Band gaps in crystals of space group P-4m2 that contain sulfur

The table lists the band gaps of 9 crystals of space group P-4m2 that contain sulfur, calculated with PBE in VASP 6.6.1. The mean atomic mass requires no calculation, since it is fixed by the chemical formula.

```
crystal,mean atomic mass (u),band gap (eV)
MgBe2S3,23.1,1.03
Mg3ZnS4,33.3,2.87
Zn4SeS3,54.6,1.70
AgRuS2,68.3,0.00
ZnCd5S6,68.3,1.12
WS3,70.0,0.00
In2S,87.2,0.00
Cd4Se3S,89.8,0.59
Hf2WS2,121.0,0.00
```

- Separating the 3 crystals that contain zinc from the others gives mean band gap values of 1.90 eV and 0.27 eV, respectively.
- The data show a tendency for the mean atomic mass to be lower in crystals whose band gap is larger.
- Comparing Cd4Se3S with AgRuS2 gives a counterexample. The band gap of Cd4Se3S (0.59 eV) exceeds that of AgRuS2 (0.00 eV), while the mean atomic mass of Cd4Se3S (89.8 u) is higher than that of AgRuS2 (68.3 u).